Computed mean nearest-neighbour distance, effective electron mass, minimum direct gap and maximum zone-centre phonon frequency without LO shift of crystals that contain ytterbium

This entry records mean nearest-neighbour distance, effective electron mass, minimum direct gap and maximum zone-centre phonon frequency without LO shift of 6 crystals that contain ytterbium. The values were calculated with PBE, using VASP.

| crystal | structure | mean nearest-neighbour distance (Å) | electron mass (mₑ) | minimum direct gap (eV) | max. phonon at Γ, no LO shift (cm⁻¹) |
|---|---|---|---|---|---|
| YbMg2BiSb | P3m1 | 2.9764 | 0.250 | 0.9 | 224.40 |
| YbSe | rock salt | 2.9521 | 0.339 | 2.8 | 126.38 |
| NaYbTe2 | R-3m | 3.1060 | 0.451 | 2.3 | 155.59 |
| BaYbPBr | R3m | 3.0382 | 0.483 | 1.5 | 228.87 |
| NaYbSe2 | R-3m | 2.8862 | 0.497 | 3.0 | 182.43 |
| NaYbS2 | R-3m | 2.7589 | 0.534 | 3.3 | 278.09 |

Of the crystals listed, NaYbTe2 had the largest mean nearest-neighbour distance, 3.1060 Å, and NaYbS2 the smallest mean nearest-neighbour distance, 2.7589 Å. On the whole, a larger minimum direct gap went with a smaller mean nearest-neighbour distance in this table. Against this tendency, NaYbTe2 had a larger minimum direct gap than YbMg2BiSb (2.3 eV and 0.9 eV) but a larger mean nearest-neighbour distance (3.1060 Å and 2.9764 Å).